Results for point defects in crystals that contain oxygen: defect formation energy, outward shift of the neighbours and maximum shift of a host atom

This table contains 15 point defects in crystals that contain oxygen together with their defect formation energy, outward shift of the neighbours and maximum shift of a host atom. None of the values were taken from elsewhere, since I calculated all of them with SevenNet-0 in SevenNet.

| crystal | crystal structure | defect | defect formation energy (eV) | mean outward shift of neighbours (Å) | max. shift of a host atom (Å) |
|---|---|---|---|---|---|
| SiGeO4 | P2_1 | O vacancy (site 1 of 4), cell of 23 atoms | 5.2 | −0.3 | 0.693 |
| TaNbO5 | Amm2 | O vacancy (site 5 of 5), cell of 27 atoms | 4.7 | 0.3 | 0.312 |
| Y2SeO2 | P-3m1 | O vacancy, cell of 29 atoms | 5.9 | 0.2 | 0.175 |
| La2Ti2O7 | Cmc2_1 | La vacancy (7-fold site), cell of 43 atoms | 11.9 | 0.2 | 0.367 |
| LiTaO3 | R3c | Li-on-Ta antisite, cell of 40 atoms | 12.2 | 0.1 | 0.275 |
| NaLaSeO | R3m | Na vacancy, cell of 27 atoms | 1.9 | 0.1 | 0.128 |
| MgZnO2 | P3m1 | Zn vacancy, cell of 35 atoms | 5.3 | 0.3 | 0.512 |
| MgZnCdO3 | P3m1 | O vacancy (next to 3 Mg and 1 Zn), cell of 35 atoms | 5.6 | 0.0 | 0.310 |
| ZrHfTa2O8 | Pm | Ta vacancy (site 1 of 2), cell of 23 atoms | 2.1 | 0.2 | 0.282 |
| SiGeSn2O8 | C2/m | O vacancy (next to 1 Ge and 2 Sn), cell of 35 atoms | 3.9 | −0.1 | 0.297 |
| Mg2Ga3InO8 | R-3m | O vacancy (next to 2 Ga, 1 In and 1 Mg), cell of 27 atoms | 5.1 | 0.0 | 0.554 |
| ZrTi3O8 | Cm | Zr-on-Ti antisite (site 2 of 3), cell of 36 atoms | −0.7 | 0.1 | 0.160 |
| TiIrO4 | Cmmm | Ti vacancy, cell of 23 atoms | 9.1 | 0.2 | 0.198 |
| Sr3TiNb2O9 | P-3m1 | Nb-on-Sr antisite (site 1 of 2), cell of 30 atoms | 6.1 | 0.0 | 0.151 |
| Ta6O | C2/m | O vacancy, cell of 27 atoms | 0.5 | −0.1 | 0.248 |

Of all the crystals in the table, the Li-on-Ta antisite in LiTaO3 has the highest defect formation energy (12.2 eV) and the Zr-on-Ti antisite in ZrTi3O8 the lowest (−0.7 eV). As far as this table shows, the outward shift of the neighbours does not follow the defect formation energy in any obvious way. I found that the O vacancy in SiGeO4 and the O vacancy in Mg2Ga3InO8 are very close in defect formation energy, with 5.2 eV and 5.1 eV, while the outward shift of the neighbours is −0.3 Å for the first and 0.0 Å for the second.

All defects I considered are neutral. Their energies refer to atoms exchanged with the pure elements.